## Computed volume per atom and Poisson's ratio across crystals that contain phosphorus

All 8 crystals that contain phosphorus in the table were run with SevenNet-0 in SevenNet, and the columns give volume per atom and Poisson's ratio.

| crystal | structure | volume per atom (Å³) | Poisson's ratio |
|---|---|---|---|
| Y3InPN3 | P4/mmm | 16.823 | 0.258 |
| Mg3AsP | Cmme | 23.075 | 0.264 |
| Be6BiAsP2 | Fmm2 | 15.048 | 0.362 |
| Ga3InSb2AsP | Cm | 27.376 | 0.324 |
| Al2In2BP5 | Cm | 20.518 | 0.339 |
| Al2Ga4As3P3 | Cm | 22.202 | 0.310 |
| Ba2LaPO6 | Fm-3m | 14.357 | 0.321 |
| Al4AsP3 | Pm-3m | 16.918 | 0.280 |

Of all entries, Be6BiAsP2 shows the highest Poisson's ratio, 0.362, and Y3InPN3 the lowest, 0.258. Comparing volume per atom with Poisson's ratio across the table, I don't see a clear pattern.